### Calculated values of formation energy and net spin moment per atom for crystals of space group R3m

Using PBE+U in VASP, we calculate the formation energy and net spin moment per atom for each of 10 crystals of space group R3m. The table shows the values.

| crystal | formation energy (eV/atom) | net moment per atom (μB) |
|---|---|---|
| V2SnO6 | -2.172 | 0.000 |
| LiFe2Co3O8 | -1.586 | 0.000 |
| SrV6Pb2O18 | -2.328 | 0.000 |
| CsBa2Co2F9 | -3.227 | 0.000 |
| AlFe2O4 | -2.225 | 0.071 |
| RbFe11O17 | -1.715 | 0.172 |
| Zn3CrTlO6 | -1.662 | 0.273 |
| LiCr2Ga3O8 | -2.213 | 0.429 |
| Cr3SbO7 | -1.887 | 0.818 |
| Eu3GeO5 | -2.900 | 2.333 |

Sorting by net spin moment per atom leaves the formation energy without a clear pattern.